Each row of the table is one of 13 crystals that contain nitrogen. The columns give the elastic constant C44, effective hole mass and Young's modulus. All entries were obtained with r2SCAN in VASP.

```
crystal    structure  C44 (GPa)  hole mass (mₑ)  Young's modulus (GPa)
AlN        rock salt      339.0            0.58                  565.5
B2PN            P3m1      177.5            0.31                  457.7
B4P3N          P-43m      219.5            0.27                  439.6
SiSn2N4       spinel      183.5            0.62                  388.2
YSc2N3        I4/mmm      151.9            0.36                  349.1
AlN      zinc blende      199.1            0.69                  332.1
CaTaNO2       P4/mmm      106.5            0.31                  321.6
TaPbNO2       P4/mmm      106.1            0.34                  301.7
GaB2PN2         P3m1      139.2            0.36                  293.4
Y2GaN3        I4/mmm      117.0            0.40                  268.3
CaMg2N2        P-3m1       97.8            0.58                  201.0
AlIn2N3        I-4m2      101.6            0.28                  190.3
GaIn2N3         P3m1       54.5            0.17                  170.5
```

Where the Young's modulus is higher, the elastic constant C44 is mostly higher too. Compare B2PN with AlN (zinc blende). B2PN has the higher Young's modulus of the two, 457.7 GPa against 332.1 GPa. Its elastic constant C44 is still lower, 177.5 GPa against 199.1 GPa. This pair is an exception.

The Young's modulus ranges from 170.5 GPa for GaIn2N3 to 565.5 GPa for AlN (rock salt). Split the table into the 3 crystals that contain gallium and the others. The mean Young's modulus is 244.1 GPa in the first group. It is 354.7 GPa in the second.

Whether all of these crystals can be made is not settled by calculations of this kind. Some are known only on paper.